Films with (11-20) faces: calculated ionisation energy and minimum direct gap

The table below lists the ionisation energy and minimum direct gap of 13 films with (11-20) faces, calculated at the PBEsol level with VASP.

| crystal | crystal structure | film | ionisation energy (eV) | minimum direct gap (eV) |
|---|---|---|---|---|
| AlInSe3(11-20) | R3c | 10.0 Å | 5.79 | 0.86 |
| Zn2Hg3Te4Se(11-20) | R3m | 8.8 Å | 5.11 | 1.00 |
| AlInTeC(11-20) | R3m | 3.6 Å | 5.06 | 1.11 |
| ZnBe3Se2S2(11-20) | R3m | 7.2 Å | 5.96 | 2.85 |
| Sc2InCu3O6(11-20) | – | 10 Å, In at the surface | 4.55 | 1.07 |
| Mg3Te2S(11-20) | P3m1 | 4.4 Å | 5.80 | 2.66 |
| Cd2TeSe(11-20) | P3m1 | 13.3 Å | 5.41 | 1.11 |
| ScGaO3(11-20) | R3c | 7.7 Å | 6.74 | 2.86 |
| Al2O3(11-20) | R-3c | 9.6 Å | 6.98 | 3.28 |
| In5SbP4(11-20) | R3m | 6.4 Å | 5.08 | 0.52 |
| CuAgBr2(11-20) | R3m | 4.1 Å | 5.01 | 1.39 |
| LaLuCO(11-20) | R3m | 5.3 Å | 2.63 | 0.30 |
| LiGaS2(11-20) | – | 8 Å, S at the surface | 6.08 | 2.08 |

Across the table, the ionisation energy generally follows the minimum direct gap: where the minimum direct gap is larger, the ionisation energy is usually higher too. This trend does not hold for every pair, however. Of CuAgBr2(11-20) and AlInSe3(11-20), CuAgBr2(11-20) has the larger minimum direct gap (1.39 eV against 0.86 eV), yet its ionisation energy (5.01 eV) is lower than that of AlInSe3(11-20) (5.79 eV). A mean minimum direct gap of 2.53 eV is found for the 3 crystals that contain sulfur, against 1.35 eV for the remaining crystals.